# Minimum optical phonon frequency, Young's modulus and formation energy of crystals that contain zirconium

For 13 crystals that contain zirconium we now have minimum optical phonon frequency, Young's modulus and formation energy, calculated at the PET-MAD-S 1.6 level in UPET 0.3.1. They are all in the table.

| crystal | structure | min. optical phonon at Γ (cm⁻¹) | Young's modulus (GPa) | formation energy (eV/atom) |
|---|---|---|---|---|
| Zr2TaNb2N5 | R3m | 83 | 275 | −1.4574 |
| ZrTiSi2 | P2_1/m | 155 | 228 | −0.8657 |
| Zr3Nb3C2N4 | P4mm | 70 | 309 | −1.3950 |
| Zr4Nb3N7 | C2/m | 92 | 290 | −1.6140 |
| ZrZn3 | Cu3Au type | 111 | 141 | −0.3216 |
| ZrAlB4 | Pmmm | 144 | 267 | −0.4879 |
| CaZrAg2Pb2 | P-62m | 27 | 66 | −0.2678 |
| ZrHf | Cm | 70 | 107 | −0.0104 |
| ZrHfMo2N4 | P2/m | 20 | 421 | −1.0700 |
| Zr2SbAs3S12 | Pm | 44 | 17 | −0.5867 |
| Zr2HfN3 | C2/m | 102 | 328 | −1.9641 |
| Zr5Al2C3 | R-3m | 60 | 235 | −0.8416 |
| ZrHfNbN3 | Imm2 | 40 | 259 | −1.6898 |

In most cases the crystal with the higher Young's modulus has the lower formation energy. Compare ZrHfMo2N4 with ZrHfNbN3: Young's modulus is 421 GPa and 259 GPa, formation energy is −1.0700 eV/atom and −1.6898 eV/atom. So ZrHfMo2N4 has the higher Young's modulus but the higher formation energy. ZrHfMo2N4 comes out with the highest Young's modulus, 421 GPa. The lowest Young's modulus belongs to Zr2SbAs3S12, at 17 GPa.